**Calculated minimum direct gaps for crystals that contain oxygen**

Calculations with PBE in GPAW give the minimum direct gaps of 14 crystals that contain oxygen. The table collects the results. Before these calculations, all structures were relaxed with PBEsol. The mean atomic mass in the table was not computed. It is fixed by the chemical formula.

```json
[
  {"crystal": "AlNO4", "structure": "I-4", "mean atomic mass (u)": 17.50, "minimum direct gap (eV)": 6.59},
  {"crystal": "P2O5", "structure": "Fdd2", "mean atomic mass (u)": 20.28, "minimum direct gap (eV)": 5.55},
  {"crystal": "VPO5", "structure": "P4/nmm", "mean atomic mass (u)": 23.13, "minimum direct gap (eV)": 1.73},
  {"crystal": "Mg5ZnO6", "structure": "P-3m1", "mean atomic mass (u)": 23.57, "minimum direct gap (eV)": 3.55},
  {"crystal": "KNaTiO3", "structure": "C2/c", "mean atomic mass (u)": 26.33, "minimum direct gap (eV)": 3.75},
  {"crystal": "NaNbO3", "structure": "Cmcm", "mean atomic mass (u)": 32.78, "minimum direct gap (eV)": 1.85},
  {"crystal": "CaZrO3", "structure": "cubic perovskite", "mean atomic mass (u)": 35.86, "minimum direct gap (eV)": 3.65},
  {"crystal": "InAsO4", "structure": "P3_121", "mean atomic mass (u)": 42.29, "minimum direct gap (eV)": 2.59},
  {"crystal": "Zr2N2O", "structure": "I4/mmm", "mean atomic mass (u)": 45.29, "minimum direct gap (eV)": 1.95},
  {"crystal": "Sr2HfTiO6", "structure": "Amm2", "mean atomic mass (u)": 49.76, "minimum direct gap (eV)": 3.04},
  {"crystal": "Zn2CdSnO4", "structure": "Pm", "mean atomic mass (u)": 53.23, "minimum direct gap (eV)": 1.28},
  {"crystal": "HfSnO4", "structure": "P4/mmm", "mean atomic mass (u)": 60.20, "minimum direct gap (eV)": 1.02},
  {"crystal": "CuAgO", "structure": "Cmme", "mean atomic mass (u)": 62.47, "minimum direct gap (eV)": 0.35},
  {"crystal": "Lu3AlO6", "structure": "Pm", "mean atomic mass (u)": 64.79, "minimum direct gap (eV)": 2.14}
]
```

The minimum direct gap spans a range from 0.35 eV for CuAgO to 6.59 eV for AlNO4. On the whole, the minimum direct gap is smaller where the mean atomic mass is higher. This is a tendency, not a law. Not every pair follows this. Sr2HfTiO6 has a mean atomic mass of 49.76 u, and VPO5 one of 23.13 u. The minimum direct gap of Sr2HfTiO6 is larger, however, at 3.04 eV compared with 1.73 eV.